This table gathers the substitution energy, distance to the site's neighbours and change in volume per atom of 9 niobium-doped crystals, all computed at the MACE-MPA-0 level with MACE 0.3.16.

| crystal | crystal structure | defect | substitution energy (eV) | mean distance to neighbours (Å) | change in volume (%) |
|---|---|---|---|---|---|
| Ag | fcc | Nb-doped, cell of 27 atoms | 1.6 | 2.94 | 0.18 |
| PbTe | rock salt | Nb-doped, cell of 32 atoms | 1.5 | 2.98 | -1.49 |
| ZrN | rock salt | Nb-doped, cell of 32 atoms | 1.5 | 2.32 | -0.57 |
| Hf2CO | R-3m | Nb-doped, cell of 28 atoms | 1.3 | 2.33 | -0.36 |
| ZrHfTi2Si8 | Cm | Nb-doped, cell of 24 atoms | 0.4 | 2.72 | 0.65 |
| Ti7TaSi8 | Pmmm | Nb-doped, cell of 32 atoms | 0.4 | 2.79 | 0.92 |
| TaVC2 | R-3m | Nb-doped, cell of 28 atoms | 0.3 | 2.22 | 0.19 |
| ZrSiC2 | R3m | Nb-doped, cell of 28 atoms | -0.7 | 2.05 | -1.09 |
| SnSiO4 | P-42_1m | Nb-doped, cell of 24 atoms | -2.2 | 2.03 | 0.69 |

The distance to the site's neighbours ranges from 2.03 Å for Nb-doped SnSiO4 to 2.98 Å for Nb-doped PbTe. Crystals with a larger distance to the site's neighbours tend, on the whole, to have a higher substitution energy as well. The tendency does not hold everywhere. For Nb-doped Ti7TaSi8, the distance to the site's neighbours is 2.79 Å, above the 2.32 Å of Nb-doped ZrN, but the substitution energy of Nb-doped Ti7TaSi8, 0.4 eV, is lower than that of Nb-doped ZrN, 1.5 eV. The 3 crystals that contain carbon have a mean distance to the site's neighbours of 2.20 Å, the others one of 2.63 Å. Only neutral defects are treated, and the energies assume that atoms are exchanged with the pure elements.